Young's modulus, heat capacity at 300 K, bulk modulus and density of crystals that contain silicon

Below are 9 crystals that contain silicon with their Young's modulus, heat capacity at 300 K, bulk modulus and density, each calculated with PET-OMAD-S using UPET.

<table>
<tr><th>crystal</th><th>Young's modulus (GPa)</th><th>isobaric heat capacity at 300 K (J/(K·mol of atoms))</th><th>bulk modulus (GPa)</th><th>density (g/cm³)</th></tr>
<tr><td>Mo6SiGe (Pm-3)</td><td>328.07</td><td>23</td><td>240.62</td><td>9.6</td></tr>
<tr><td>SrLaCu4Si4 (Cmmm)</td><td>154.81</td><td>23</td><td>96.50</td><td>5.9</td></tr>
<tr><td>HfSiS (P4/nmm)</td><td>215.13</td><td>22</td><td>136.42</td><td>8.1</td></tr>
<tr><td>LuOs2Si2 (I4/mmm)</td><td>181.90</td><td>22</td><td>173.11</td><td>12.6</td></tr>
<tr><td>ScPdSi (Pnma)</td><td>165.92</td><td>23</td><td>130.32</td><td>6.2</td></tr>
<tr><td>ScCo2Si2 (I4/mmm)</td><td>237.44</td><td>21</td><td>162.20</td><td>5.5</td></tr>
<tr><td>Si2As2O (Cmc2_1)</td><td>74.82</td><td>20</td><td>32.45</td><td>3.8</td></tr>
<tr><td>SrSi2 (P4_332)</td><td>78.78</td><td>23</td><td>58.16</td><td>3.5</td></tr>
<tr><td>CdSiAsP (I2_12_12_1)</td><td>87.15</td><td>22</td><td>72.39</td><td>4.6</td></tr>
</table>

The density is highest for LuOs2Si2 (12.6 g/cm³) and lowest for SrSi2 (3.5 g/cm³). As a rule, a higher bulk modulus goes with a higher density in this table. ScCo2Si2 runs against this: its bulk modulus is higher than that of ScPdSi (162.20 GPa against 130.32 GPa), but its density is lower (5.5 g/cm³ against 6.2 g/cm³).